# Crystals of three elements: calculated density and band gap

Calculated values of density and band gap are reported here for 13 crystals of three elements. They were obtained with GPAW 26.7.0 at the r2SCAN+D3(BJ) level. The mean atomic mass is fixed by the chemical formula and is therefore not a result of the calculations.

\begin{tabular}{lrrrr}
\hline
crystal & structure & density (g/cm³) & mean atomic mass (u) & band gap (eV) \\
\hline
Si3GeC4 & P-43m & 4.0 & 25.62 & 1.962 \\
LiBeAs & P6\_3/mmc & 3.3 & 30.29 & 1.717 \\
Al2GaP3 & I-4m2 & 2.9 & 36.10 & 1.921 \\
InBN2 & R3 & 5.2 & 38.41 & 0.167 \\
Al5GaAs6 & Pmm2 & 4.0 & 54.51 & 1.775 \\
Sn2SeS3 & P2\_1/m & 4.8 & 68.76 & 1.269 \\
MgCdSe2 & P3m1 & 4.5 & 73.66 & 1.949 \\
CsCaBr3 & cubic perovskite & 3.7 & 82.54 & 5.257 \\
WMoSe4 & Pmma & 8.0 & 99.28 & 0.978 \\
HfSnSe4 & P-3m1 & 6.6 & 102.18 & 0.752 \\
TaTlSe4 & P-6m2 & 8.0 & 116.87 & 0.000 \\
CaAuSb & half-Heusler & 7.8 & 119.60 & 0.000 \\
Bi4SeS & P-3m1 & 8.7 & 157.83 & 0.000 \\
\hline
\end{tabular}

There is a general tendency for the density to decrease as the band gap increases. The trend does not hold for MgCdSe2 and LiBeAs. The band gap is larger for MgCdSe2 (1.949 eV) than for LiBeAs (1.717 eV), but the density of MgCdSe2, 4.5 g/cm³, is higher than the 3.3 g/cm³ of LiBeAs. The same departure from the trend is seen for Si3GeC4 and Al2GaP3: the band gap is larger for Si3GeC4 (1.962 eV) than for Al2GaP3 (1.921 eV), but the density of Si3GeC4 (4.0 g/cm³) is higher than that of Al2GaP3 (2.9 g/cm³).